This entry records the densities of states near the Fermi level of 10 crystals of space group Pmm2. The values came from PBE calculations run in GPAW. The calculations started from structures already relaxed with PBEsol. The mean atomic mass in the table was not calculated in these runs. It follows from the formula.

```
crystal       DOS within 0.2 eV of the Fermi level (states/eV per atom)  mean atomic mass (u)
HfTiCuBi3                                                         0.707                 152.8
Cu3Au3Sn2                                                         0.272                 127.4
Zn3Pt3As2                                                         0.436                 116.4
MgZr2Hf                                                           1.122                  96.3
In2Ni3Cu3Sb2                                                      0.372                  84.0
AlGaB2Sb4                                                         0.293                  75.7
GaInTe2H2                                                         0.269                  73.6
Zn3SbP                                                            0.173                  69.8
GaCu6Ge                                                           0.277                  65.5
In2B2AsP3                                                         0.074                  52.4
```

In most cases, a crystal with a higher mean atomic mass also showed a higher density of states near the Fermi level. One case ran the other way: Cu3Au3Sn2, with the higher mean atomic mass (127.4 u against 84.0 u for In2Ni3Cu3Sb2), had a density of states near the Fermi level of 0.272 states/eV per atom, lower than the 0.372 states/eV per atom of In2Ni3Cu3Sb2. The highest density of states near the Fermi level in the table was found for MgZr2Hf, at 1.122 states/eV per atom. The lowest density of states near the Fermi level was that of In2B2AsP3, at 0.074 states/eV per atom.